Results for sheets that contain tin: mean nearest-neighbour distance and band gap

The table below lists mean nearest-neighbour distance and band gap for 10 sheets that contain tin, all calculated with PBE+D3(BJ) in Quantum ESPRESSO.

| crystal | form | mean nearest-neighbour distance (Å) | band gap (eV) |
|---|---|---|---|
| SnO2 | parallel, O over O | 2.116 | 2.4 |
| SnPbO2 | 4 layers | 2.276 | 0.8 |
| ZnSnSe2 | single layer | 2.564 | 1.3 |
| SnS2 | parallel, S over Sn | 2.583 | 1.3 |
| Sn2Pb2Se3S3 | single layer | 2.687 | 0.0 |
| Sn4Te3SeS4 | single layer | 2.705 | 0.0 |
| SnBiSbS4 | single layer | 2.767 | 0.7 |
| SnBiSbSe4 | single layer | 2.884 | 0.5 |
| SnTe2 | turned 180°, Te over Sn | 2.972 | 0.0 |
| SnBiSbTe4 | single layer | 3.069 | 0.7 |

Taking the 3 crystals that contain tellurium as one group, their mean band gap is 0.2 eV, while the rest of the table averages 1.0 eV. In most cases a larger band gap goes along with a smaller mean nearest-neighbour distance. SnBiSbTe4 goes against this: its band gap is larger than that of Sn2Pb2Se3S3 (0.7 eV against 0.0 eV), yet its mean nearest-neighbour distance is larger (3.069 Å against 2.687 Å).